Calculations with HSE06 in the unnamed plane-wave code give the gap between filled and empty levels, maximum shift of a host atom and outward shift of the neighbours of 8 point defects in crystals that contain gallium, collected in the table below.

| crystal | crystal structure | defect | gap between filled and empty levels (eV) | max. shift of a host atom (Å) | mean outward shift of neighbours (Å) |
|---|---|---|---|---|---|
| Ga2Se2S | Imm2 | Se-on-S antisite, cell of 45 atoms | 2.2 | 0.1 | 0.04 |
| MgGaInTe4 | I-4 | In-on-Ga antisite, cell of 35 atoms | 2.1 | 0.2 | 0.15 |
| AlGa3In3Sb7 | R3m | Ga-on-Sb antisite (site 6 of 7), cell of 42 atoms | 0.0 | 0.2 | −0.14 |
| ScZn3GaO6 | R3m | O vacancy (site 3 of 6), cell of 32 atoms | 1.8 | 0.2 | −0.11 |
| AlGa6P4N3 | R3m | P vacancy (site 1 of 4), cell of 41 atoms | 0.0 | 0.3 | −0.18 |
| Ga4CdO7 | C2/c | Ga vacancy (site 2 of 2), cell of 23 atoms | 2.5 | 0.5 | 0.21 |
| Ga2SeS2 | I4_1md | S vacancy, cell of 39 atoms | 2.8 | 1.1 | 0.07 |
| Ga2Se3 | I4_1md | Se vacancy (3-fold site), cell of 39 atoms | 2.4 | 1.1 | 0.05 |

Among the 3 crystals that contain selenium, the mean gap between filled and empty levels is 2.5 eV. For all the others it is 1.3 eV. As a rule, gap between filled and empty levels and outward shift of the neighbours rise together in this table. Not every pair fits. With a gap between filled and empty levels of 2.4 eV, the Se vacancy in Ga2Se3 is ahead of the In-on-Ga antisite in MgGaInTe4 at 2.1 eV, but its outward shift of the neighbours of 0.05 Å is smaller than the 0.15 Å of the In-on-Ga antisite in MgGaInTe4.